### Table of elastic constant C44 and volume per atom for crystals of space group P3m1 that contain sulfur

Here I have collected elastic constant C44 and volume per atom for 11 crystals of space group P3m1 that contain sulfur. All values were calculated with PBE+D3(BJ), using the unnamed plane-wave code.

```
crystal     C44 (GPa)  volume per atom (Å³)
VSeS               24                  17.4
ReMoSe2S2          22                  18.2
Ti3SeS5            21                  18.4
NbWTeS3            19                  19.2
Ga2Tl2Se3S          9                  26.8
Sn2TeSeS2           9                  25.3
Ge2Se3S            11                  21.6
PtW3Se6S2          20                  19.4
GeSnSe2S2          11                  22.4
ZrTiSe2S2          16                  21.1
Re2TeSe2S          19                  19.6
```

Crystals with a higher elastic constant C44 tend to have a smaller volume per atom, though not in every case. Compare PtW3Se6S2 and NbWTeS3: elastic constant C44 20 GPa and 19 GPa, volume per atom 19.4 Å³ and 19.2 Å³. Here the crystal with the higher elastic constant C44 has the larger volume per atom, against the trend. Of all entries, Ga2Tl2Se3S shows the largest volume per atom (26.8 Å³) and VSeS the smallest (17.4 Å³).